The table below lists the calculated formation energy and band gap of 8 crystals that contain lead, obtained with vdW-DF-C09 in SIESTA. Only the mean atomic mass is not computed here. It is fixed by the formula of each crystal.

| crystal | mean atomic mass (u) | formation energy (eV/atom) | band gap (eV) |
|---|---|---|---|
| Ge2Sn2Pb3C3 (P3m1) | 104 | 0.98 | 0.000 |
| SiPbSb2 (R3m) | 120 | 0.30 | 0.000 |
| SiPbAs2 (R3m) | 96 | 0.14 | 0.000 |
| FeMoPbP (Pm) | 97 | 0.05 | 0.000 |
| Ge3Pb5O8 (Imm2) | 86 | −1.22 | 0.734 |
| TiSnPb2O6 (P4mm) | 68 | −2.08 | 1.680 |
| HfTiPb2O6 (P4mm) | 74 | −2.72 | 1.780 |
| Ba2TiPbO6 (Fm-3m) | 63 | −2.75 | 1.193 |

Broadly, crystals with a higher formation energy tend to have a smaller band gap. Not every crystal follows this pattern. Compare TiSnPb2O6 and Ba2TiPbO6, whose formation energy values are −2.08 eV/atom and −2.75 eV/atom, respectively. Although the formation energy of TiSnPb2O6 is higher, its band gap (1.680 eV) is larger than that of Ba2TiPbO6 (1.193 eV). Of the crystals in the table, 3 contain titanium. Their mean band gap is 1.551 eV, against 0.147 eV for the others.